For 9 gallium-doped crystals, distance to the site's neighbours and maximum gap near the Fermi level were computed with r2SCAN+rVV10, using the unnamed plane-wave code, and are collected below.

| crystal | crystal structure | defect | mean distance to neighbours (Å) | max. gap near the Fermi level (eV) |
|---|---|---|---|---|
| ZnTe | P6_422 | Ga-doped, cell of 24 atoms | 2.7900 | 0.464 |
| ZrPtSn | half-Heusler | Ga-doped, cell of 48 atoms | 2.7120 | 1.136 |
| BiFeO3 | R3c | Ga-doped, cell of 40 atoms | 2.0016 | 1.845 |
| CdTe | P3_121 | Ga-doped, cell of 24 atoms | 2.8044 | 0.292 |
| Al3InAs3P | Pm | Ga-doped, cell of 32 atoms | 2.4377 | 1.679 |
| BaSnO3 | cubic perovskite | Ga-doped, cell of 40 atoms | 2.0296 | 1.818 |
| HfSiC2 | P3m1 | Ga-doped, cell of 72 atoms | 2.1095 | 1.375 |
| Mg3BN3 | P6_3/mmc | Ga-doped, cell of 56 atoms | 1.7315 | 1.561 |
| ZrSiO4 | I4_1/amd | Ga-doped, cell of 36 atoms | 1.7899 | 5.063 |

Sorting by distance to the site's neighbours roughly reverses the order by maximum gap near the Fermi level, with a larger distance to the site's neighbours usually meaning a smaller maximum gap near the Fermi level. Compared with Ga-doped Mg3BN3, Ga-doped BiFeO3 has a larger distance to the site's neighbours, 2.0016 Å against 1.7315 Å, and nevertheless a larger maximum gap near the Fermi level, 1.845 eV against 1.561 eV.

Of all entries, Ga-doped CdTe comes out with the largest distance to the site's neighbours (2.8044 Å) and Ga-doped Mg3BN3 with the smallest distance to the site's neighbours (1.7315 Å). The 3 crystals that contain oxygen have a mean distance to the site's neighbours of 1.9404 Å, against 2.4308 Å for the rest.